The table below lists the minimum direct gap, ionisation energy and electron affinity of 11 films that contain sodium, all calculated with PBE in SIESTA 5.4.2. The atomic positions and cell shapes were taken from a relaxation with PBEsol.

| crystal | crystal structure | film | minimum direct gap (eV) | ionisation energy (eV) | electron affinity (eV) |
|---|---|---|---|---|---|
| Na2Li3Br5(001) | – | 14 Å, Na at the surface | 5.202 | 5.956 | 0.779 |
| Na2PbO2(010) | P2_12_12_1 | 13.5 Å | 2.330 | 3.660 | 1.424 |
| NaLi2Sc3N3Cl3(010) | Cm | 15.0 Å | 2.999 | 4.733 | 1.780 |
| Na2Li2TeSe(11-20) | R3m | 9.4 Å | 2.423 | 4.262 | 1.839 |
| Na3Li3I2Cl4(110) | P2/m | 3.5 Å | 4.008 | 6.123 | 2.117 |
| NaScZn4N4(100) | P2/m | 17.3 Å | 1.071 | 3.377 | 2.306 |
| Na3AlP2(001) | Ibam | 9.0 Å | 1.367 | 3.638 | 2.550 |
| NaS(11-20) | P6_3/mmc | 11.1 Å | 1.282 | 3.907 | 2.658 |
| Na4SnS4(001) | P-42_1c | 10.4 Å | 2.212 | 5.637 | 3.427 |
| KNa2SbS4(001) | I-42m | 3.9 Å | 2.535 | 5.957 | 3.502 |
| NaNbO3(11-20) | R3c | 8.2 Å | 2.781 | 6.543 | 3.796 |

There is a clear tendency here: where the minimum direct gap is larger, the ionisation energy is usually higher too. Compare Na2Li3Br5(001) and NaNbO3(11-20). Na2Li3Br5(001) has the larger minimum direct gap, 5.202 eV against 2.781 eV. But its ionisation energy, 5.956 eV, is lower than the 6.543 eV of NaNbO3(11-20). The same kind of exception turns up again for NaLi2Sc3N3Cl3(010) and KNa2SbS4(001). Here NaLi2Sc3N3Cl3(010) has the larger minimum direct gap, 2.999 eV against 2.535 eV for KNa2SbS4(001), yet its ionisation energy of 4.733 eV is lower than the 5.957 eV found for KNa2SbS4(001). Reading down the ionisation energy column, NaNbO3(11-20) has the highest value at 6.543 eV, and NaScZn4N4(100) has the lowest at 3.377 eV.